Here we have 16 cadmium-doped crystals that contain indium, and the table gives their distance to the site's neighbours, substitution energy and density of states near the Fermi level as we calculate them with r2SCAN in VASP.

```
crystal	crystal structure	defect	mean distance to neighbours (Å)	substitution energy (eV)	DOS within 0.4 eV of the Fermi level (states/eV per atom)
Al2GaInSb4	P222	Cd-doped, cell of 32 atoms	3.20	-0.3	0.34
Al2In	CdI2 type	Cd-doped, cell of 27 atoms	3.07	0.1	0.38
GaInTe2	R-3m	Cd-doped, cell of 28 atoms	3.04	-0.1	0.39
Na3In2Ag	Fd-3m	Cd-doped, cell of 24 atoms	3.02	0.0	0.33
Ti3In	P6_3/mmc	Cd-doped, cell of 24 atoms	2.95	1.0	1.17
Ga2InAu2	P6_3/mmc	Cd-doped, cell of 30 atoms	2.86	0.2	0.32
InAgSe2	R-3m	Cd-doped, cell of 28 atoms	2.84	0.6	0.35
In2Pt	antifluorite	Cd-doped, cell of 24 atoms	2.81	0.4	0.39
InIr3	Cu3Au type	Cd-doped, cell of 32 atoms	2.80	0.9	0.94
GaIn2Sb3	P3m1	Cd-doped, cell of 24 atoms	2.78	0.6	0.18
In3Bi3S8	R-3m	Cd-doped, cell of 28 atoms	2.77	-0.5	0.20
AlIn2Sb2As	P3m1	Cd-doped, cell of 24 atoms	2.75	0.2	0.15
InCuTeS	R3m	Cd-doped, cell of 28 atoms	2.74	-0.1	0.26
AlInSbP	P3m1	Cd-doped, cell of 36 atoms	2.68	0.1	0.10
ScZr2InN4	R3m	Cd-doped, cell of 32 atoms	2.41	-0.1	0.18
Na3InO2	Pmmm	Cd-doped, cell of 24 atoms	2.01	0.2	0.20
```

If we scan the distance to the site's neighbours column, Cd-doped Al2GaInSb4 comes out on top and Cd-doped Na3InO2 ends up at the bottom. The table shows a clear tendency. Crystals whose density of states near the Fermi level is higher mostly have a distance to the site's neighbours that is larger too. One exception shows up with Cd-doped InIr3 and Cd-doped Al2GaInSb4: Cd-doped InIr3 has the higher density of states near the Fermi level (0.94 states/eV per atom against 0.34 states/eV per atom), and still its distance to the site's neighbours is smaller, 2.80 Å against 3.20 Å. Another pair that doesn't fit is Cd-doped In2Pt and Cd-doped Na3In2Ag. If you put their numbers side by side, the density of states near the Fermi level is 0.39 states/eV per atom for Cd-doped In2Pt and 0.33 states/eV per atom for Cd-doped Na3In2Ag, so Cd-doped In2Pt has the higher density of states near the Fermi level. The distance to the site's neighbours, though, is 2.81 Å for Cd-doped In2Pt and 3.02 Å for Cd-doped Na3In2Ag, which makes it smaller for Cd-doped In2Pt.

These are neutral defects, and the energies assume atoms are exchanged with the pure elements.